# Crystals that contain cadmium, calculated mean nearest-neighbour distance, minimum direct gap and formation energy

Calculations with r2SCAN in the unnamed code were carried out for 11 crystals that contain cadmium. The table lists the resulting mean nearest-neighbour distance, minimum direct gap and formation energy.

```
crystal,mean nearest-neighbour distance (Å),minimum direct gap (eV),formation energy (eV/atom)
CdSO4 (Pmn2_1),1.61,4.305,-1.5399
ZnCdSn2O6 (R3),2.06,2.056,-1.6727
GaCd2CuS4 (I-42m),2.36,0.984,-0.7539
Zn3CdSe4 (Cm),2.48,1.549,-0.8051
MgCdSe2 (R3m),2.60,1.863,-1.1120
Cd2TeSe (P3m1),2.70,0.665,-0.6439
Cd3SeS2 (P-3m1),2.75,0.954,-0.7107
SrCaCd4As4 (C2/m),2.79,0.695,-0.7666
MgCd3Se4 (R-3m),2.81,0.619,-0.8510
Mg2Cd3Te5 (R3m),2.82,1.599,-0.7633
HgCdTe2 (R3m),2.84,0.152,-0.3794
```

As a rule, where the minimum direct gap was larger, the mean nearest-neighbour distance was smaller. The trend did not hold for Mg2Cd3Te5 compared with Cd2TeSe. Although Mg2Cd3Te5 had the larger minimum direct gap (1.599 eV versus 0.665 eV), its mean nearest-neighbour distance (2.82 Å) was larger than that of Cd2TeSe (2.70 Å). The mean nearest-neighbour distance was largest for HgCdTe2 (2.84 Å) and smallest for CdSO4 (1.61 Å).